# Change in volume per atom, distance to the site's neighbours and substitution energy of point defects in crystals that contain palladium

This table holds calculated change in volume per atom, distance to the site's neighbours and substitution energy for 10 point defects in crystals that contain palladium. The method is PET-OMAD-S, and the program is UPET 0.3.1.

| crystal | crystal structure | defect | change in volume (%) | mean distance to neighbours (Å) | substitution energy (eV) |
|---|---|---|---|---|---|
| PdTe2 | Pa-3 | S-doped, cell of 24 atoms | -1.83 | 2.592 | 0.321 |
| PdAs2 | Pa-3 | P-doped, cell of 24 atoms | -0.91 | 2.413 | -0.079 |
| CaPd2Ge2 | I4/mmm | Sr-doped, cell of 25 atoms | 1.07 | 3.307 | 0.077 |
| PdSb | NiAs type | Bi-doped, cell of 32 atoms | 0.57 | 2.825 | 0.223 |
| PdTe | NiAs type | P-doped, cell of 32 atoms | -1.62 | 2.491 | 0.451 |
| PdPtGe | Pm | Bi-doped, cell of 27 atoms | 2.89 | 2.782 | 1.522 |
| Ti3Pd5 | P4/mmm | Au-doped, cell of 32 atoms | 0.45 | 2.752 | 0.068 |
| TiPd2 | I4/mmm | Zr-doped, cell of 27 atoms | 1.45 | 2.904 | -0.218 |
| PdSe2 | Pa-3 | P-doped, cell of 24 atoms | -1.26 | 2.395 | -0.159 |
| GaPd5As | P4/mmm | Cd-doped, cell of 28 atoms | 1.11 | 2.815 | 0.787 |

Crystals with a larger distance to the site's neighbours mostly have a larger change in volume per atom too. Bi-doped PdPtGe and Sr-doped CaPd2Ge2 are one counterexample. The distance to the site's neighbours of Sr-doped CaPd2Ge2 (3.307 Å) is larger than that of Bi-doped PdPtGe (2.782 Å), but the change in volume per atom of Sr-doped CaPd2Ge2 (1.07 %) is smaller than that of Bi-doped PdPtGe (2.89 %). The distance to the site's neighbours of Bi-doped PdPtGe is 2.782 Å, that of Au-doped Ti3Pd5 2.752 Å, close to each other. Yet the change in volume per atom is 2.89 % for Bi-doped PdPtGe and 0.45 % for Au-doped Ti3Pd5.

Neutral defects only, with atoms exchanged with the pure elements.